Crystals that contain lithium: maximum atomic spin moments

Calculated maximum atomic spin moments for 10 crystals that contain lithium. Method LDA, program SIESTA. Before the runs, all structures had been relaxed with PBEsol. The mean atomic mass column comes from the formula, not from the calculations.

```
crystal     structure  mean atomic mass (u)  max. spin moment of an atom (μB)
LiNbMnO4       P4_322                  31.3                              4.30
LiVMnO4          Cmcm                  25.3                              4.24
LiCr2O4        spinel                  25.0                              2.34
LiNbVO4        P4_322                  30.7                              2.17
LiFe6Si4         R-3m                  41.3                              1.54
Li6CoBi2        P-62m                  57.6                              1.20
BaLi9Co2       P6/mmm                  26.5                              1.17
SrLi9Co2       P6/mmm                  22.3                              1.14
CaLi9Co2       P6/mmm                  18.4                              1.12
Li4In2CoCu        R3m                  47.5                              0.00
```

Checked mean atomic mass against maximum atomic spin moment: no clear connection in these data.